The table contains 14 point defects in crystals that contain nitrogen. For each crystal it shows the change in volume per atom and distance to the site's neighbours, calculated with PET-MAD-S 1.6 in UPET.

```
crystal     crystal structure                                              defect  change in volume (%)  mean distance to neighbours (Å)
Ga2InN3                    R3                          Al-doped, cell of 24 atoms                 -3.46                           1.8961
NbN                   WC type                                              25% Ta                 -0.51                           2.2241
YSc2InN4                  R3m  12.5% Mg, −2.4% biaxial strain in the (0001) plane                 -0.25                           2.2696
InN               zinc blende                                            12.5% Zr                 -0.21                           2.1041
Zr2AlN               P6_3/mmc                                             12.5% O                 -0.20                           2.3041
ZrHf2TiN4                Cmmm                                             12.5% O                  0.27                           2.3123
ZrHfN2                  P-6m2                                             5.56% C                  0.38                           2.2694
Zr2HfN3                I4/mmm                                             6.67% C                  0.49                           2.2710
TaWN2                    Pmm2                                               25% O                  0.69                           2.2402
MoN                    P6_3mc                                             12.5% B                  2.01                           2.1952
NbMoN2               P6_3/mmc                          Bi-doped, cell of 32 atoms                  3.36                           2.4970
In3P2N                   P3m1                          Si-doped, cell of 24 atoms                  4.45                           2.5617
Zr2HfTi3N6                 Cm                                             8.33% S                  4.47                           2.4197
TiMo3CN3                 P3m1                                               25% F                  5.28                           2.4422
```

The largest change in volume per atom in the table belongs to TiMo3CN3 with 25% F (5.28 %), and the smallest to Al-doped Ga2InN3 (-3.46 %). The change in volume per atom and the distance to the site's neighbours tend to rise together: a larger change in volume per atom usually goes with a larger distance to the site's neighbours. MoN with 12.5% B and Zr2AlN with 12.5% O do not follow this tendency. MoN with 12.5% B has the larger change in volume per atom (2.01 % against -0.20 %), but its distance to the site's neighbours is smaller (2.1952 Å against 2.3041 Å). Averaged over the 3 crystals that contain molybdenum, the change in volume per atom is 3.55 %. Averaged over the rest, it is 0.56 %.